## Table of formation energy, volume per atom, bulk modulus and density: crystals that contain calcium

Here are the formation energy, volume per atom, bulk modulus and density of 11 crystals that contain calcium. None of these values is taken from experiment: each comes from my own PBEsol calculation in Quantum ESPRESSO.

\begin{tabular}{lrrrr}
\hline
crystal & formation energy (eV/atom) & volume per atom (Å³) & bulk modulus (GPa) & density (g/cm³) \\
\hline
CaTl (CsCl type) & -0.50 & 27.7 & 37.5 & 7.318 \\
CaCuS2 (P4/mmm) & -1.05 & 19.2 & 70.3 & 3.632 \\
CaYPS (P4/mmm) & -1.90 & 22.1 & 76.5 & 3.604 \\
Ca3SnO (Pm-3m) & -1.71 & 21.7 & 60.3 & 3.893 \\
Sr2CaF6 (Immm) & -3.96 & 15.0 & 76.7 & 4.047 \\
CaCuSe2 (P4/mmm) & -0.89 & 22.1 & 57.8 & 4.903 \\
Ca2MgSe3 (Immm) & -1.76 & 23.6 & 55.4 & 3.997 \\
Ca4PdSe6 (R-3c) & -1.46 & 23.7 & 40.0 & 4.716 \\
CaMgO4 (P2\_1/c) & -1.87 & 11.1 & 113.1 & 3.215 \\
CaHg5 (P6/mmm) & -0.19 & 25.2 & 44.2 & 11.449 \\
SrCaZnN2 (Cmcm) & -0.72 & 17.1 & 78.8 & 4.287 \\
\hline
\end{tabular}

The bulk modulus and the volume per atom tend to move in opposite directions: where the bulk modulus is higher, the volume per atom is mostly smaller. One counterexample is CaYPS compared with Ca3SnO. Its bulk modulus is higher (76.5 GPa versus 60.3 GPa), while its volume per atom is larger (22.1 Å³ versus 21.7 Å³). Although CaYPS and Sr2CaF6 have nearly equal bulk moduli, 76.5 GPa and 76.7 GPa, their volumes per atom of 22.1 Å³ and 15.0 Å³ are clearly different. In this table CaMgO4 has the highest bulk modulus, 113.1 GPa, and CaTl the lowest, 37.5 GPa.